### Crystals that contain nitrogen: calculated densities of states near the Fermi level

The table lists the densities of states near the Fermi level of 6 crystals that contain nitrogen, as calculated with PW91+SOC in GPAW. All calculations were performed on structures previously relaxed with PBEsol. Unlike the other columns, the mean atomic mass follows directly from the formula.

```
crystal            DOS within 0.2 eV of the Fermi level (states/eV per atom)  mean atomic mass (u)
BaNa2BrN (P4/mmm)                                                      0.317                 55.44
HfWN2 (P-6m2)                                                          0.355                 97.59
WN (WC type)                                                           0.529                 98.92
Nb3RuN4 (P3m1)                                                         0.433                 54.48
NbN (WC type)                                                          0.117                 53.46
HfVN2 (P-6m2)                                                          0.440                 64.36
```

Crystals with a higher mean atomic mass tend to have a higher density of states near the Fermi level as well. An exception is found in BaNa2BrN and Nb3RuN4: the mean atomic mass of BaNa2BrN is higher (55.44 u against 54.48 u), yet its density of states near the Fermi level is lower (0.317 states/eV per atom against 0.433 states/eV per atom).